Crystals that contain titanium: calculated density of states near the Fermi level and net spin moment per atom

We used VASP 6.6.1 with AM05 to calculate the density of states near the Fermi level and net spin moment per atom of 12 crystals that contain titanium, and the table summarizes what came out. The crystal structures had been relaxed beforehand with PBEsol. The column of mean atomic masses is derived from the formulas, not from the calculations.

```
crystal	structure	mean atomic mass (u)	DOS within 0.2 eV of the Fermi level (states/eV per atom)	net moment per atom (μB)
Ti2VMn4W	R-3m	69	0.6	0.000
NaTiSe2	R-3m	57	0.6	0.097
TiCo3	Cu3Au type	56	1.3	0.617
Ti4Co5Ni	P4/mmm	54	1.2	0.078
HfTi3CrN5	I4mm	44	0.4	0.238
Sr2TiRuO6	I4/m	42	0.3	0.187
Ti3CrMoN5	I4mm	36	0.4	0.213
TiCuPbH6	F-43m	36	0.4	0.064
ZrTi3CrN5	I4mm	36	0.4	0.241
Ti2CrN3	P-3m1	32	0.5	0.320
BaTiCuH6	F-43m	28	0.9	0.114
SrTiCuH6	F-43m	23	0.8	0.117
```

Within this table, the net spin moment per atom and the mean atomic mass show no clear relation to each other. Of all the crystals listed, TiCo3 has the largest net spin moment per atom (0.617 μB) and Ti2VMn4W the smallest (0.000 μB).